Distance to the site's neighbours and change in volume per atom of point defects in crystals that contain carbon

Below are distance to the site's neighbours and change in volume per atom of 16 point defects in crystals that contain carbon. All values come from GFN1-xTB calculations in tblite 0.8.0.

```
crystal     crystal structure                      defect  mean distance to neighbours (Å)  change in volume (%)
Si5PbC6                  P3m1   P-doped, cell of 36 atoms                            2.236                 3.743
SiGe4C                   P3m1  Ga-doped, cell of 24 atoms                            2.466                 0.701
Ti8CN3                   Cmmm   O-doped, cell of 24 atoms                            2.106                 0.333
Ti2CN                    R-3m                    7.14% Mo                            2.172                -0.063
Ti5CN4                   I4/m  Mo-doped, cell of 30 atoms                            2.210                -0.148
Si3Ge5Sn3C               P3m1  Sb-doped, cell of 36 atoms                            2.672                 0.996
Ge3C5                   P-43m  Si-doped, cell of 64 atoms                            1.920                -0.322
Si3Ge5C4                   Pm                      20% Ga                            2.125                 0.392
Ti6CN5                   C2/m                       10% O                            2.151                 0.596
Ti2C                    Fd-3m                     12.5% B                            2.177                 0.825
SiGe6C                   P3m1   P-doped, cell of 32 atoms                            2.402                -0.970
C                        R-3m                     3.57% S                            1.739                 7.804
Ti8CN7                   Cmmm                     7.14% P                            2.329                 4.216
Ti7C3N4                   R3m                    4.76% Zr                            2.212                 0.169
Ti8C5                    R-3m                       20% P                            2.327                 9.195
SiGe4C5                    Cm  Al-doped, cell of 30 atoms                            2.053                 0.593
```

Of the crystals listed, Sb-doped Si3Ge5Sn3C has the largest distance to the site's neighbours (2.672 Å) and C with 3.57% S the smallest distance to the site's neighbours (1.739 Å). No clear link between the change in volume per atom and the distance to the site's neighbours appears here. Separating the 6 crystals that contain silicon gives a mean distance to the site's neighbours of 2.326 Å for them and 2.134 Å for the rest.